**Table of calculated work function and density of states near the Fermi level: films with (11-20) faces**

This memo collects calculated work function and density of states near the Fermi level for 10 films with (11-20) faces. The calculations were run with LDA in Quantum ESPRESSO. Structural relaxation was done in advance with PBE, and these calculations start from the relaxed structures.

<table>
<tr><th>crystal</th><th>crystal structure</th><th>film</th><th>work function (eV)</th><th>DOS within 0.2 eV of the Fermi level (states/eV per atom)</th></tr>
<tr><td>Sc4Zr2Al3(11-20)</td><td>–</td><td>7 Å, Zr at the surface</td><td>4.2</td><td>1.51</td></tr>
<tr><td>Ru(11-20)</td><td>hcp</td><td>9.5 Å</td><td>4.8</td><td>1.43</td></tr>
<tr><td>NbN(11-20)</td><td>WC type</td><td>4.4 Å</td><td>4.1</td><td>0.87</td></tr>
<tr><td>ZnInNiSb(11-20)</td><td>P3m1</td><td>6.4 Å</td><td>4.8</td><td>0.69</td></tr>
<tr><td>Cu2Pt(11-20)</td><td>P-3m1</td><td>6.7 Å</td><td>5.1</td><td>0.64</td></tr>
<tr><td>Al3NiPt(11-20)</td><td>P3m1</td><td>4.1 Å</td><td>4.9</td><td>0.52</td></tr>
<tr><td>Al3PtIr(11-20)</td><td>P3m1</td><td>8.4 Å</td><td>5.0</td><td>0.48</td></tr>
<tr><td>NbMoN2(11-20)</td><td>P-6m2</td><td>8.9 Å</td><td>4.5</td><td>0.44</td></tr>
<tr><td>Cu(11-20)</td><td>hcp</td><td>7.7 Å</td><td>4.8</td><td>0.39</td></tr>
<tr><td>Nb2InN3(11-20)</td><td>–</td><td>9 Å, In at the surface</td><td>4.2</td><td>0.31</td></tr>
</table>

The density of states near the Fermi level ranges from 0.31 states/eV per atom for Nb2InN3(11-20) to 1.51 states/eV per atom for Sc4Zr2Al3(11-20). There is no clear connection between the work function and the density of states near the Fermi level of these crystals.